This table presents the transverse speeds of sound of 17 crystals that contain sulfur. The values were computed with MACE-MPA-0 using MACE. Mean atomic masses are fixed by the chemical formula and therefore require no calculation.

```
crystal    structure  transverse speed of sound (km/s)  mean atomic mass (u)
Sc3SN2          Immm                              5.08                    32
SiGeSN2           Cm                              3.84                    32
Ca2Ti2SO5       Fmm2                              3.72                    29
Ba2Ti2S5O     I4/mmm                              3.16                    55
Mg5SeS4          R3m                              2.86                    33
Li5TaS5         C2/m                              2.80                    34
Na4SeSO8        F222                              2.69                    24
CoCuS2          R-3m                              2.65                    47
AlIn3S6           R3                              2.42                    56
MgCdS2         P-3m1                              2.28                    50
GaInS3           R32                              2.17                    56
Na4ZnCdS4       I222                              2.02                    40
Pb2SeS          Pmmn                              1.72                   131
Cu2HgGeS4         P1                              1.67                    66
MnPb2S3         C2/m                              1.66                    94
CdCuSeS         Pmm2                              1.63                    72
MnAsS           Pnma                              1.50                    54
```

The transverse speed of sound is highest for Sc3SN2, with 5.08 km/s, and lowest for MnAsS, with 1.50 km/s. As a rule, those crystals whose mean atomic mass is higher have a transverse speed of sound that is lower. Not every crystal fits. Ba2Ti2S5O has a higher mean atomic mass than Na4ZnCdS4 (55 u against 40 u), but a higher transverse speed of sound (3.16 km/s against 2.02 km/s).